### Table of band gap, formation energy and mean nearest-neighbour distance for crystals of two elements

Calculations with HSE06, run in VASP 6.6.1, provide the band gap, formation energy and mean nearest-neighbour distance of the 15 crystals of two elements below. The formula gives the mean atomic mass directly. It is not an outcome of the calculations.

```
crystal     structure  band gap (eV)  formation energy (eV/atom)  mean nearest-neighbour distance (Å)  mean atomic mass (u)
LiN3             R-3m            5.1                       -0.09                                 1.44                  12.2
SiO2           P6_222            7.5                       -2.97                                 1.61                  20.0
BeO          P4_2/mnm            9.2                       -2.89                                 1.61                  12.5
Sn3N4          P6_3/m            1.5                        0.27                                 2.02                  58.9
MgP4           P2_1/c            1.2                       -0.38                                 2.26                  29.6
PtS            P4_2/m            1.3                       -0.59                                 2.32                 113.6
YN          rock salt            1.1                       -1.90                                 2.44                  51.5
Al2Cu    antifluorite            0.0                       -0.17                                 2.49                  39.2
CdS          P4_2/mnm            2.3                       -0.71                                 2.52                  72.2
In2S3            R-3c            1.5                       -0.62                                 2.56                  65.2
ZrS         rock salt            0.0                       -1.49                                 2.59                  61.6
Al3W           I4/mmm            0.0                       -0.11                                 2.69                  66.2
ZnTe           P6_422            1.3                       -0.45                                 2.70                  96.5
PbS         rock salt            0.9                       -0.55                                 2.98                 119.6
SrPb2       CdI2 type            0.0                       -0.43                                 3.19                 167.3
```

Of all entries, SrPb2 has the largest mean nearest-neighbour distance (3.19 Å) and LiN3 the smallest mean nearest-neighbour distance (1.44 Å). Crystals with a larger mean nearest-neighbour distance tend to have a higher mean atomic mass as well, though not in every case. ZrS runs against this trend. Its mean nearest-neighbour distance is larger than that of PtS (2.59 Å against 2.32 Å), yet its mean atomic mass is lower (61.6 u against 113.6 u).